Formation energy and lattice parameter a of crystals of space group R3m that contain selenium

The following table contains calculated values of the formation energy and lattice parameter a for 11 crystals of space group R3m that contain selenium. The calculations were carried out in SIESTA 5.4.2 with vdW-DF-cx.

```
crystal      formation energy (eV/atom)  a (Å)
SnPbSeS                          -0.662  4.241
Zn3Cd5Se7S                       -0.580  4.203
Mg2Cd3Te4Se                      -0.546  4.531
AlCuSe2                          -0.481  4.021
Mg2Hg3Te4Se                      -0.441  4.538
Hg5SeS4                          -0.412  4.200
AlAgSe2                          -0.398  4.135
AlCdSbSe                         -0.382  4.362
Zn3Hg5Se7S                       -0.365  4.227
AlAuSe2                          -0.242  4.286
GeSb2Te3Se                       -0.152  4.236
```

The formation energy ranges from -0.662 eV/atom for SnPbSeS to -0.152 eV/atom for GeSb2Te3Se. The lattice parameter a and the formation energy do not appear to be related in any clear way here. Although the lattice parameter a of SnPbSeS (4.241 Å) is close to that of GeSb2Te3Se (4.236 Å), their formation energy differs clearly: -0.662 eV/atom against -0.152 eV/atom. The 4 crystals that contain sulfur have a mean formation energy of -0.505 eV/atom, the others one of -0.377 eV/atom.